**Maximum gap near the Fermi level and change in volume per atom of manganese-doped crystals**

8 manganese-doped crystals listed. Their maximum gap near the Fermi level and change in volume per atom were calculated with HSE06, run in the unnamed plane-wave code.

\begin{tabular}{lrrrr}
\hline
crystal & crystal structure & defect & max. gap near the Fermi level (eV) & change in volume (\%) \\
\hline
CaF2 & fluorite & Mn-doped, cell of 24 atoms & 7.0 & -1.91 \\
ZnTe & zinc blende & Mn-doped, cell of 32 atoms & 2.1 & 0.75 \\
MgSe & zinc blende & Mn-doped, cell of 54 atoms & 3.4 & -0.05 \\
BaSi2 & Pnma & Mn-doped, cell of 24 atoms & 0.6 & 0.11 \\
ZnS & zinc blende & Mn-doped, cell of 32 atoms & 3.1 & 0.75 \\
Si2N2O & Cmc2\_1 & Mn-doped, cell of 40 atoms & 2.3 & 0.81 \\
Al2Ru & Fddd & Mn-doped, cell of 48 atoms & 0.6 & -0.34 \\
B & R-3m & Mn-doped, cell of 48 atoms & 1.4 & 0.41 \\
\hline
\end{tabular}

Change in volume per atom and maximum gap near the Fermi level do not follow each other here in any clear way. Mn-doped Si2N2O has the largest change in volume per atom in the table, 0.81 %. Mn-doped CaF2 has the smallest, -1.91 %.